Density of states near the Fermi level, net spin moment per atom and degree of spin polarisation near the Fermi level for crystals of space group P4/mmm

Below are density of states near the Fermi level, net spin moment per atom and degree of spin polarisation near the Fermi level for 7 crystals of space group P4/mmm. The values were computed with r2SCAN, using GPAW 26.7.0. The calculations use structures relaxed earlier with PBEsol. Mean atomic masses are taken from the formulas, not from the calculations.

| crystal | mean atomic mass (u) | DOS within 0.2 eV of the Fermi level (states/eV per atom) | net moment per atom (μB) | degree of spin polarisation (%) |
|---|---|---|---|---|
| GaCo4Ni3 | 60.2 | 0.82 | 1.101 | 69.54 |
| Fe2CoPd | 69.3 | 0.80 | 1.979 | 67.42 |
| CoPt | 127.0 | 0.74 | 1.205 | 59.60 |
| FePd | 81.1 | 0.57 | 1.720 | 54.98 |
| Fe5Co2PdPt2 | 89.4 | 0.57 | 1.966 | 54.58 |
| FeNi | 57.3 | 0.55 | 1.734 | 52.38 |
| FePt | 125.5 | 0.56 | 1.742 | 49.79 |

Density of states near the Fermi level ranges from 0.55 states/eV per atom for FeNi to 0.82 states/eV per atom for GaCo4Ni3. The table shows a tendency toward a higher degree of spin polarisation near the Fermi level in crystals with a higher density of states near the Fermi level. The tendency does not hold for FePt and FeNi. Although the density of states near the Fermi level of FePt (0.56 states/eV per atom) is higher than that of FeNi (0.55 states/eV per atom), its degree of spin polarisation near the Fermi level (49.79 %) is lower than that of FeNi (52.38 %). The mean density of states near the Fermi level is 0.73 states/eV per atom among the 4 crystals that contain cobalt and 0.56 states/eV per atom among the others.